For 7 films with (100) faces, the net spin moment per atom and surface energy were calculated with PBE. The calculations were done in CP2K. The table shows the results.

```
crystal       crystal structure    film  net moment per atom (μB)  surface energy (J/m²)
NbMnO4(100)               I-4m2   5.9 Å                     0.667                  0.537
KMnP(100)                P4/nmm   5.7 Å                     0.864                  0.628
LiNiO2(100)                C2/m   9.6 Å                     0.267                  1.092
MnGaNi2(100)             I4/mmm   5.7 Å                     1.105                  1.764
MnP(100)                   Pnma  10.4 Å                     1.021                  2.334
CoCu(100)                  C2/m   4.1 Å                     0.915                  1.551
Fe2SiGe(100)               P2_1   4.6 Å                     0.992                  1.330
```

The table spans values of the net spin moment per atom from 0.267 μB to 1.105 μB. The top value is found for MnGaNi2(100). The bottom value is found for LiNiO2(100). When the net spin moment per atom is larger, the surface energy is usually higher too. The trend does not hold for NbMnO4(100) and LiNiO2(100). NbMnO4(100) has a net spin moment per atom of 0.667 μB, while LiNiO2(100) has 0.267 μB. However, NbMnO4(100) has a surface energy of 0.537 J/m², which is lower than the 1.092 J/m² of LiNiO2(100).